# Point defects in crystals that contain oxygen: maximum atomic spin moment and maximum gap near the Fermi level

Here are 11 point defects in crystals that contain oxygen together with their maximum atomic spin moment and maximum gap near the Fermi level. These values are calculated, not measured: the method is optB88-vdW, and the program is VASP. The atomic positions and cell shapes were taken from a relaxation with PBE.

| crystal | crystal structure | defect | max. spin moment of an atom (μB) | max. gap near the Fermi level (eV) |
|---|---|---|---|---|
| Sr2VGaO6 | Fm-3m | Cl-doped, cell of 40 atoms | 0.87 | 1.050 |
| ScTaO4 | C2/c | Ta vacancy, cell of 23 atoms | 0.86 | 2.853 |
| BaSrTi2O6 | R3m | Ti vacancy (site 1 of 2), cell of 29 atoms | 0.74 | 1.806 |
| ZrO2 | P2_1/c | Nb-doped, cell of 24 atoms | 0.71 | 3.033 |
| GeSnO4 | Pmn2_1 | Ge vacancy, cell of 23 atoms | 0.60 | 1.000 |
| Zr3HfO8 | P1 | Zr vacancy (site 3 of 3), cell of 35 atoms | 0.60 | 3.313 |
| BaZrO3 | I4/mcm | Zr vacancy, cell of 29 atoms | 0.42 | 2.835 |
| SrZrO3 | cubic perovskite | 8.33% N | 0.39 | 2.811 |
| YAlO3 | R32 | Y vacancy, cell of 39 atoms | 0.35 | 4.087 |
| LiPbIO | C2/m | I interstitial, cell of 25 atoms | 0.24 | 1.772 |
| TiSiO4 | I-4 | Ag-doped, cell of 24 atoms | 0.14 | 2.419 |

If we sort the crystals by maximum gap near the Fermi level, the maximum atomic spin moment values come out in no recognisable order. If we sort by maximum atomic spin moment, Cl-doped Sr2VGaO6 comes out on top with 0.87 μB and Ag-doped TiSiO4 ends up last with 0.14 μB. The Ta vacancy in ScTaO4 and SrZrO3 with 8.33% N are close in maximum gap near the Fermi level (2.853 eV and 2.811 eV) and still differ clearly in maximum atomic spin moment (0.86 μB and 0.39 μB).